Crystals that contain germanium: effective electron mass and minimum direct gap

The following effective electron mass and minimum direct gap of 6 crystals that contain germanium come from calculations I ran in SIESTA with PBEsol. Before these calculations, I relaxed all structures with rev-vdW-DF2.

```
crystal	electron mass (mₑ)	minimum direct gap (eV)
LaGe2SbTe5 (P3m1)	0.23	0.657
Ge4TeSe2S (Pm)	0.25	0.712
YGeSb3Te7 (P3m1)	0.28	0.451
Sc2Ge2Te5 (P-3m1)	0.47	0.744
Sc4GeTe7 (P-3m1)	0.60	0.996
MgGeO2 (P4mm)	0.62	1.509
```

- Of all entries, MgGeO2 shows the largest minimum direct gap (1.509 eV) and YGeSb3Te7 the smallest (0.451 eV).
- I see a general tendency for effective electron mass and minimum direct gap to increase together.
- YGeSb3Te7 and LaGe2SbTe5 go against this: YGeSb3Te7 has the larger effective electron mass of the two (0.28 mₑ against 0.23 mₑ), yet its minimum direct gap is smaller (0.451 eV against 0.657 eV).